Calculations with HSE06 in VASP gave the volume per atom and band gap of the 7 crystals of space group P-43m that contain tellurium listed here. The mean atomic mass was not a calculated result. It followed directly from the chemical formula.

```
crystal   volume per atom (Å³)  band gap (eV)  mean atomic mass (u)
Hg3PbTe4                38.564           0.42                164.92
ZnPb3Te4                42.720           0.33                149.67
MgHg3Te4                34.971           0.70                142.06
Cd3PbTe4                38.434           1.08                131.85
Zn3PbTe4                33.389           0.55                114.22
Mg3HgTe4                34.089           1.95                 97.99
Mg3CdTe4                34.072           2.69                 86.97
```

No crystal in the table exceeded ZnPb3Te4 in volume per atom, which came to 42.720 Å³, and none fell below Zn3PbTe4, at 33.389 Å³. A larger volume per atom mostly went together with a higher mean atomic mass.

Not every crystal followed this tendency. ZnPb3Te4, with a volume per atom of 42.720 Å³, had a larger volume per atom than Hg3PbTe4 (38.564 Å³), yet its mean atomic mass of 149.67 u was lower than the 164.92 u of Hg3PbTe4. Although the volume per atom of Hg3PbTe4 (38.564 Å³) was close to that of Cd3PbTe4 (38.434 Å³), the mean atomic mass differed markedly between them, 164.92 u against 131.85 u. In the series Zn3PbTe4 33.389 Å³, Cd3PbTe4 38.434 Å³, Hg3PbTe4 38.564 Å³, each replacement by the next element down the same group raised the volume per atom.